**Lattice parameter a and band gap of crystals of space group P2 that contain oxygen**

The data set contains 16 crystals of space group P2 that contain oxygen. For each, the lattice parameter a and band gap were calculated with r2SCAN, using VASP.

```
crystal       a (Å)  band gap (eV)
HfSiO4       5.6938           5.15
ZrHf2TiO8    5.5643           3.47
HfTiNbMoO8   5.5496           0.28
Hf2TiVO8     5.4478           0.36
ZrTiGe2O8    5.3688           3.02
SiGeSnO6     5.3442           3.60
TiSiGeO6     5.2760           4.74
GeSnO4       5.1172           2.65
SiGe2Sn3O12  5.1099           2.95
MgCdW2O8     4.8586           3.55
ZrHfNb2O8    4.8216           0.00
MgCuMo2O8    4.6600           0.32
HfTi3O8      4.6400           3.16
TaNbAl2O8    4.5321           3.77
TaAl2PO8     4.3571           4.08
Si3GeO8      4.1341           5.14
```

These data do not suggest a clear dependence of the band gap on the lattice parameter a. The mean band gap is 4.32 eV for the 5 crystals that contain silicon and 2.24 eV for the rest of the table. MgCdW2O8 and ZrHfNb2O8 differ little in the lattice parameter a, at 4.8586 Å and 4.8216 Å, but their band gap, 3.55 eV and 0.00 eV, is distinctly different. Not every crystal listed here has necessarily been made, and calculations of this kind cannot establish whether it can be. Some are known only on paper.